**Point defects in crystals that contain tin: calculated density of states near the Fermi level, distance to the site's neighbours and change in volume per atom**

This table contains 6 point defects in crystals that contain tin. Their density of states near the Fermi level, distance to the site's neighbours and change in volume per atom were computed in VASP with PBE.

```
crystal    crystal structure                      defect  DOS within 0.4 eV of the Fermi level (states/eV per atom)  mean distance to neighbours (Å)  change in volume (%)
Ba2TaSnO6             P4/mmm  Bi-doped, cell of 40 atoms                                                      0.055                             2.31                 3.358
SiGe2Sn3                P3m1                       25% P                                                      0.189                             2.63                -0.030
WSn3S8                  R-3m                    8.33% In                                                      0.345                             2.68                 0.599
Ge2SnPb2C               P3m1                     12.5% P                                                      0.244                             2.72                -0.428
Ag3Sn                   Pmmn                    12.5% In                                                      0.279                             3.01                -0.372
NaAgSn              P6_3/mmc  In-doped, cell of 36 atoms                                                      0.379                             3.17                -0.157
```

For In-doped NaAgSn a distance to the site's neighbours of 3.17 Å was obtained, the largest in the set, and for Bi-doped Ba2TaSnO6 one of 2.31 Å, the smallest. Crystals with a larger distance to the site's neighbours tend to have a higher density of states near the Fermi level as well. This tendency is not followed by Ge2SnPb2C with 12.5% P and WSn3S8 with 8.33% In. Although Ge2SnPb2C with 12.5% P has the larger distance to the site's neighbours (2.72 Å, compared with 2.68 Å for WSn3S8 with 8.33% In), its density of states near the Fermi level of 0.244 states/eV per atom is lower than the 0.345 states/eV per atom of WSn3S8 with 8.33% In.